### Crystals that contain gadolinium: maximum atomic spin moment and volume per atom

This table lists the maximum atomic spin moment and volume per atom of 13 crystals that contain gadolinium. We calculate all values with PBE+U in VASP.

```
crystal	structure	max. spin moment of an atom (μB)	volume per atom (Å³)
BaGdMn2O5	P4/mmm	6.82	13.9
GdIr3B4	P6_3/m	6.86	11.6
GdCu8As2P3	Pmmn	6.90	15.2
GdNiGe	Pnma	6.91	18.4
Gd2AsP5	C2/m	6.91	19.9
GdCr10Ga3C	Fmm2	6.91	13.7
Gd2IrGe3	P6_3/mmc	6.92	21.1
GdCd4Pd2	P4_2/mnm	6.93	21.8
Gd2Ga12Pd	P4/nbm	6.94	19.5
Gd10Zn4Ru3Os3	R3	6.96	22.8
GdCoSn4	Pmma	6.97	24.3
GdIn6Ag6	C2/m	6.99	21.6
K2GdCdSb2	Pmc2_1	7.03	32.2
```

The maximum atomic spin moment ranges from 6.82 μB for BaGdMn2O5 to 7.03 μB for K2GdCdSb2. As a rule, though not without exceptions, the maximum atomic spin moment is larger where the volume per atom is larger. GdCu8As2P3 and GdCr10Ga3C run against this tendency: GdCu8As2P3 has the larger volume per atom (15.2 Å³ against 13.7 Å³), yet its maximum atomic spin moment is smaller (6.90 μB against 6.91 μB). Calculations of this kind cannot tell whether every crystal here can be made. Some of them exist only on paper.